## Overview of minimum optical phonon frequency, maximum zone-centre phonon frequency without LO shift, bulk modulus and density in crystals of space group P3m1

The values of minimum optical phonon frequency, maximum zone-centre phonon frequency without LO shift, bulk modulus and density shown here for 11 crystals of space group P3m1 come from PBE calculations carried out in VASP.

```
crystal,min. optical phonon at Γ (cm⁻¹),"max. phonon at Γ, no LO shift (cm⁻¹)",bulk modulus (GPa),density (g/cm³)
AlIn2Sb2P,38.1,310.6,46.17,4.75
In3SbAs2,36.1,199.6,43.67,5.35
Al3SbP2,61.9,423.7,67.46,3.09
In3SbP2,30.1,294.4,48.68,4.94
Hg4TeSe2S,18.3,225.6,40.68,7.42
Mg2Cd2TeSe3,30.3,298.6,41.76,4.40
YScInN3,99.2,573.6,170.44,6.15
YAlIn2N4,58.8,738.3,126.54,5.46
SrZnAlSi2,77.8,349.6,54.85,3.47
LaLuSO2,44.1,673.1,39.33,5.72
Mg2ZnTe2S,33.6,355.4,39.34,3.80
```

Set against each other, the minimum optical phonon frequency and the density of these crystals show no clear connection. These results say nothing about whether every crystal here can actually be made. Some are known only from calculations.